Table of shear modulus, elastic constant C13 and density of states near the Fermi level for crystals of three elements

The table lists the shear modulus, elastic constant C13 and density of states near the Fermi level of 13 crystals of three elements, calculated with LDA in VASP 6.6.1. The listed mean atomic mass derives from composition alone, not from the calculations.

```
crystal             shear modulus (GPa)  C13 (GPa)  DOS within 0.2 eV of the Fermi level (states/eV per atom)  mean atomic mass (u)
WMo3N4 (P-6m2)                   240.04     238.89                                                        0.4                 65.96
Mn2FeNi (P4/mmm)                 177.97     230.62                                                        1.4                 56.10
NbAlRu2 (P4/mmm)                 119.95     166.03                                                        0.3                 80.51
MnZn2Ni (P4/mmm)                  54.88     159.62                                                        0.7                 61.10
Al2CoRu (P4/mmm)                 121.07     152.87                                                        0.6                 53.49
Sc2VN3 (P-3m1)                   196.59     150.08                                                        0.3                 30.48
Co2NiGe2 (P3m1)                   76.89     103.13                                                        0.8                 64.36
Al3NiPd (P3m1)                    81.02      89.94                                                        0.2                 49.21
Be2CuAs2 (P-3m1)                  38.67      73.29                                                        0.3                 46.28
Zn2SeS (P4/mmm)                   46.79      67.93                                                        0.2                 60.45
TiWO4 (I-4m2)                    116.96      46.18                                                        0.3                 49.28
InTlSe2 (I4/mcm)                  16.84      22.29                                                        0.3                119.29
Na2MgHg (P6_3/mmc)                 7.22      16.24                                                        0.5                 67.72
```

Na2MgHg sits at the bottom of the elastic constant C13 range with 16.24 GPa, and WMo3N4 at the top with 238.89 GPa. In most cases, the higher the elastic constant C13, the higher the shear modulus. The trend does not hold for NbAlRu2 and Sc2VN3, among others: NbAlRu2 has the higher elastic constant C13 of the two (166.03 GPa against 150.08 GPa) but a lower shear modulus (119.95 GPa against 196.59 GPa).